Table of density and mean nearest-neighbour distance: crystals that contain oxygen

For 8 crystals that contain oxygen, the density and mean nearest-neighbour distance below were computed with SevenNet-0 using SevenNet. Mean atomic mass comes from the formula, not from the calculations.

| crystal | structure | density (g/cm³) | mean nearest-neighbour distance (Å) | mean atomic mass (u) |
|---|---|---|---|---|
| NaBi4IO6 | P6/mmm | 5.837 | 2.38 | 90.15 |
| KScZr2O6 | I-42m | 4.544 | 2.18 | 36.25 |
| MnFeBi2O6 | P4/mmm | 8.491 | 2.12 | 62.47 |
| LaY2Al3O9 | P-3m1 | 5.681 | 2.01 | 36.11 |
| SrAl2SnO6 | R32 | 5.521 | 1.98 | 35.63 |
| TaNbO5 | Pmn2_1 | 5.825 | 1.90 | 50.55 |
| W3MoO12 | Pmm2 | 6.014 | 1.87 | 52.47 |
| V2AsPO8 | Amm2 | 3.920 | 1.68 | 27.98 |

At the extremes of density stand MnFeBi2O6 with 8.491 g/cm³ and V2AsPO8 with 3.920 g/cm³. Crystals with a higher density mostly have a higher mean atomic mass as well. MnFeBi2O6 goes against this: its density is higher than that of NaBi4IO6 (8.491 g/cm³ against 5.837 g/cm³), yet its mean atomic mass is lower (62.47 u against 90.15 u). Although the atoms of NaBi4IO6 are heavier, its volume per atom of 25.6 Å³, against 12.2 Å³ for MnFeBi2O6, makes it the less dense of the two. The density hardly separates NaBi4IO6 (5.837 g/cm³) from TaNbO5 (5.825 g/cm³), but the mean atomic mass does: 90.15 u against 50.55 u.